Crystals of space group Pm: estimated Vickers hardness and density

Set out below are the estimated Vickers hardness and density of 6 crystals of space group Pm. Every value was calculated with SevenNet, using SevenNet-l3i5. Not all of these crystals need be obtainable in practice, and calculations of this sort cannot settle the matter. Some exist only on paper.

```
crystal     estimated Vickers hardness (GPa)  density (g/cm³)
Si2Ge3SnN8                              10.4             4.75
Al2Ga2PN3                                8.8             4.24
Si3GeSn2N8                               8.7             4.65
Si2Ge11Sn3                               3.5             4.94
GaInAsN                                  3.4             5.92
GaIn3As2N2                               2.8             6.13
```

Taken as a whole, the table shows the estimated Vickers hardness decreasing as the density increases, albeit not in every case. The tendency does not hold for Si2Ge3SnN8 and Al2Ga2PN3. Although the density of Si2Ge3SnN8 is higher (4.75 g/cm³ as against 4.24 g/cm³), its estimated Vickers hardness of 10.4 GPa is higher than the 8.8 GPa of Al2Ga2PN3. The density is highest for GaIn3As2N2, with 6.13 g/cm³, and lowest for Al2Ga2PN3, with 4.24 g/cm³.